Computed effective electron mass, band gap and effective hole mass for crystals of space group R3m

We calculated the effective electron mass, band gap and effective hole mass of 7 crystals of space group R3m with PBEsol, using SIESTA, and collected the results in the table. The structures used here come from an earlier relaxation with LDA, a different method. The mean atomic mass column needs no calculation of the crystal. The formula fixes it.

```
crystal,electron mass (mₑ),band gap (eV),hole mass (mₑ),mean atomic mass (u)
Si9Ge,0.3,0.42,0.206,32.5
Al3BP4,0.3,0.95,0.343,27.0
BaCaPt3O8,1.9,0.45,2.569,68.5
Zn5TeSe4,0.1,0.73,0.275,77.0
Sc3AlInN5,0.4,0.79,0.592,34.7
Al3BAs4,0.1,0.56,0.210,48.9
SrCaPt3O8,1.5,0.73,2.541,64.7
```

In most cases a crystal with a larger effective electron mass than another also has a larger effective hole mass. Zn5TeSe4 and Si9Ge break the rule: Si9Ge has a larger effective electron mass (0.3 mₑ against 0.1 mₑ) and still a smaller effective hole mass (0.206 mₑ against 0.275 mₑ).